### Table of Debye temperature, effective electron mass, elastic constant C33 and elastic constant C44: crystals that contain yttrium

For 8 crystals that contain yttrium, the Debye temperature, effective electron mass, elastic constant C33 and elastic constant C44 were calculated with r2SCAN using the unnamed plane-wave code, and the table gives the results.

```json
[
  {"crystal": "La4Y2O9 (R3)", "elastic Debye temperature (K)": 329, "electron mass (mₑ)": 1.14, "C33 (GPa)": 143.6, "C44 (GPa)": 65.0},
  {"crystal": "Y2O3 (P-3m1)", "elastic Debye temperature (K)": 429, "electron mass (mₑ)": 0.80, "C33 (GPa)": 183.3, "C44 (GPa)": 88.0},
  {"crystal": "Y3AlO6 (R3)", "elastic Debye temperature (K)": 539, "electron mass (mₑ)": 0.62, "C33 (GPa)": 183.3, "C44 (GPa)": 77.1},
  {"crystal": "YAlO3 (R32)", "elastic Debye temperature (K)": 610, "electron mass (mₑ)": 0.56, "C33 (GPa)": 240.1, "C44 (GPa)": 77.9},
  {"crystal": "YInO3 (R32)", "elastic Debye temperature (K)": 451, "electron mass (mₑ)": 0.35, "C33 (GPa)": 202.8, "C44 (GPa)": 64.3},
  {"crystal": "YSc2N3 (P-3m1)", "elastic Debye temperature (K)": 777, "electron mass (mₑ)": 0.22, "C33 (GPa)": 410.9, "C44 (GPa)": 145.6},
  {"crystal": "Lu5Y2GaN8 (P4/mmm)", "elastic Debye temperature (K)": 522, "electron mass (mₑ)": 0.21, "C33 (GPa)": 362.6, "C44 (GPa)": 139.5},
  {"crystal": "YIn2N3 (P-3m1)", "elastic Debye temperature (K)": 502, "electron mass (mₑ)": 0.15, "C33 (GPa)": 330.9, "C44 (GPa)": 83.0}
]
```

The largest effective electron mass in the table belongs to La4Y2O9, at 1.14 mₑ, and the smallest to YIn2N3, at 0.15 mₑ. Crystals with a higher elastic constant C33 mostly have a smaller effective electron mass. Compare YSc2N3 with YIn2N3: the elastic constant C33 is 410.9 GPa against 330.9 GPa, while the effective electron mass is 0.22 mₑ against 0.15 mₑ, so YSc2N3 has the larger effective electron mass despite the higher elastic constant C33. Split by whether they contain oxygen, the crystals differ in mean effective electron mass: 0.69 mₑ for those 5, 0.19 mₑ for the others.